# Effective electron mass and band gap for crystals of three elements

The data set covers 7 crystals of three elements. For each crystal it gives effective electron mass and band gap, calculated with r2SCAN+rVV10 using VASP 6.6.1. The structures used here come from an earlier relaxation with PBEsol.

| crystal | electron mass (mₑ) | band gap (eV) |
|---|---|---|
| Al2In3N5 (Cm) | 0.1 | 1.1 |
| Li4HCl3 (Pm-3m) | 0.5 | 5.5 |
| PbClF (P4/nmm) | 0.4 | 3.9 |
| NbNO (P2_1/c) | 1.0 | 1.9 |
| SrLiP (P-62m) | 0.4 | 1.6 |
| Ga3InP4 (R3m) | 0.2 | 1.5 |
| ZrHf3O8 (Amm2) | 0.9 | 4.9 |

The band gap ranges from 1.1 eV for Al2In3N5 to 5.5 eV for Li4HCl3. Where the band gap is larger, the effective electron mass is usually larger too. Li4HCl3 and NbNO run against this tendency. The band gap of Li4HCl3 is larger, at 5.5 eV against 1.9 eV. Yet its effective electron mass is smaller, at 0.5 mₑ against 1.0 mₑ.